## Calculated defect formation energy, outward shift of the neighbours and maximum shift of a host atom of point defects in crystals that contain hafnium

For 11 point defects in crystals that contain hafnium, the defect formation energy, outward shift of the neighbours and maximum shift of a host atom were calculated with MACE-MPA-0, using MACE 0.3.16. The values are collected below.

| crystal | crystal structure | defect | defect formation energy (eV) | mean outward shift of neighbours (Å) | max. shift of a host atom (Å) |
|---|---|---|---|---|---|
| HfTi4N5 | R-3m | Ti-on-Hf antisite, cell of 40 atoms | 0.059 | -0.03 | 0.043 |
| ZrHfMo4 | F-43m | Mo-on-Hf antisite, cell of 24 atoms | 1.685 | -0.03 | 0.030 |
| HfTi7Si8 | Pm | Si vacancy (site 3 of 8), cell of 31 atoms | 2.157 | -0.04 | 0.177 |
| Hf3MoC4 | R-3m | Mo-on-Hf antisite (site 1 of 2), cell of 32 atoms | 2.340 | -0.04 | 0.125 |
| Hf2PN | R-3m | Hf vacancy, cell of 27 atoms | 2.449 | 0.10 | 0.127 |
| ZrHfTi4N6 | C2/m | N vacancy (next to 6 Ti), cell of 23 atoms | 2.689 | 0.08 | 0.079 |
| HfN | NiAs type | Hf vacancy, −3% biaxial strain in the (0001) plane, cell of 35 atoms | 2.798 | 0.07 | 0.079 |
| ZrHfO4 | Pmmn | O vacancy (site 2 of 4), cell of 47 atoms | 4.300 | 0.16 | 0.224 |
| Hf2CN | R-3m | Hf vacancy, cell of 27 atoms | 4.901 | 0.12 | 0.132 |
| ZrHf2NbO8 | Amm2 | O vacancy (site 5 of 6), cell of 23 atoms | 6.006 | -0.03 | 0.367 |
| ZrHf3O8 | I-42m | Hf vacancy (site 1 of 2), cell of 23 atoms | 15.918 | 0.29 | 0.312 |

The 3 crystals that contain oxygen have a mean outward shift of the neighbours of 0.14 Å, the others one of 0.03 Å. As a tendency, the crystals with the higher defect formation energies are also those with the larger outward shifts of the neighbours, with some exceptions. One case against the tendency: the O vacancy in ZrHf2NbO8 has a defect formation energy of 6.006 eV and the Hf vacancy in Hf2PN one of 2.449 eV, but the outward shift of the neighbours of the O vacancy in ZrHf2NbO8 (-0.03 Å) is smaller than that of the Hf vacancy in Hf2PN (0.10 Å). A further case is the Mo-on-Hf antisite in Hf3MoC4 compared with the Ti-on-Hf antisite in HfTi4N5. Although the Mo-on-Hf antisite in Hf3MoC4 has the higher defect formation energy of the two, at 2.340 eV against 0.059 eV, it shows the smaller outward shift of the neighbours, -0.04 Å against -0.03 Å. The energies listed are for neutral defects, where atoms are exchanged with the pure elements.